### Ionisation energy, minimum direct gap and electron affinity computed for a set of films with (010) faces

Each of the 6 films with (010) faces in the table was calculated with PBEsol+D3 in SIESTA, and the table gives the resulting ionisation energy, minimum direct gap and electron affinity. The geometries of the crystals come from an earlier relaxation with r2SCAN.

```
crystal           crystal structure    film  ionisation energy (eV)  minimum direct gap (eV)  electron affinity (eV)
LaAsTe(010)                    Pnma   8.3 Å                     4.1                     0.69                     3.4
La3SiI5(010)                    P-1   8.7 Å                     4.0                     0.56                     3.5
Zn5HgTe6(010)                    Cm   6.5 Å                     5.2                     1.84                     3.6
GaIn4Sb3As2(010)                 Cm   8.9 Å                     4.6                     0.92                     3.7
Mg3ZnCd2Te6(010)                 Cm  20.4 Å                     5.4                     1.72                     3.7
Al2PN(010)                       Cm   5.2 Å                     5.4                     1.85                     3.8
```

There is a general tendency for a larger minimum direct gap to go with a higher ionisation energy. A departure from this pattern is seen for Zn5HgTe6(010) and Mg3ZnCd2Te6(010). Their minimum direct gaps are 1.84 eV and 1.72 eV, so Zn5HgTe6(010) has the larger minimum direct gap, but the ionisation energies are 5.2 eV and 5.4 eV, so the ionisation energy of Zn5HgTe6(010) is lower.